# Table of net spin moment per atom and degree of spin polarisation near the Fermi level for crystals that contain platinum

We calculated the net spin moment per atom and degree of spin polarisation near the Fermi level of 17 crystals that contain platinum with r2SCAN as implemented in the unnamed code, and the values are collected in the table. These calculations were performed on structures previously relaxed with PBE. Unlike the other columns, the mean atomic mass was derived from the chemical formula rather than from the calculations.

```
crystal,structure,net moment per atom (μB),degree of spin polarisation (%),mean atomic mass (u)
GdZnHgPt,F-43m,1.8,3,154.57
MnPtTe2,P-3m1,1.0,7,126.30
Co3NiPtSi5,P4mm,0.3,20,57.10
TiAl2CoPt2,Amm2,0.2,27,91.82
Mn3Co3Pt2,P4mm,2.3,38,91.47
FePt,P4/mmm,1.8,55,125.46
FeHgPt2,P4/mmm,1.0,59,161.65
Fe2Co2Au3Pt,P4mm,1.3,59,126.94
Fe2CoPt,Immm,2.1,62,91.43
CoPt,P4/mmm,1.2,63,127.01
Co4PtGe,P-6m2,1.2,66,83.91
FeCoNiPt,P4mm,1.5,68,92.14
NiPt,C2/m,0.6,70,126.89
FeNi4Pt2,R-3m,1.0,70,97.25
CoNi6Pt,P4/mmm,0.9,72,75.77
Ni3Pt,C2/m,0.7,75,92.79
DyPtBi,half-Heusler,1.6,94,188.85
```

The degree of spin polarisation near the Fermi level was highest for DyPtBi (94 %) and lowest for GdZnHgPt (3 %). A comparison of the degree of spin polarisation near the Fermi level with the net spin moment per atom revealed no systematic connection for these crystals.

These results do not indicate whether every crystal can be made. Some of the structures exist only as theoretical proposals.